Results for crystals that contain sulfur: minimum direct gaps

Using GPAW at the WC level, we calculated the minimum direct gaps of 13 crystals that contain sulfur. The table summarizes the results. All structures had been relaxed with r2SCAN prior to these calculations. The mean atomic mass is not a calculated result but follows from the chemical formula.

| crystal | structure | minimum direct gap (eV) | mean atomic mass (u) |
|---|---|---|---|
| Hg2Pb3S5 | C2/m | 0.5 | 118 |
| Zn6Te4SeS | C222 | 0.9 | 84 |
| Ge3TeSeS | P3m1 | 0.6 | 76 |
| CdZnS2 | P3m1 | 1.2 | 60 |
| AgGaS2 | P-4m2 | 0.6 | 60 |
| AgGaS2 | P3m1 | 1.1 | 60 |
| BaMoS4 | I4_1/a | 1.1 | 60 |
| CoAsS | P2_13 | 1.2 | 55 |
| GaCuS2 | R-3m | 1.4 | 49 |
| InCu2BS4 | I-4 | 1.1 | 48 |
| Ga2S3 | Cc | 1.7 | 47 |
| CuBSeS | P-4 | 1.5 | 46 |
| MgSO4 | Cmcm | 6.0 | 20 |

In most cases, the minimum direct gap is smaller where the mean atomic mass is higher. The trend does not hold for CdZnS2 and InCu2BS4. Although the mean atomic mass of CdZnS2 is higher (60 u versus 48 u), its minimum direct gap, 1.2 eV, is larger than that of InCu2BS4, 1.1 eV. The largest minimum direct gap belongs to MgSO4 (6.0 eV), the smallest to Hg2Pb3S5 (0.5 eV).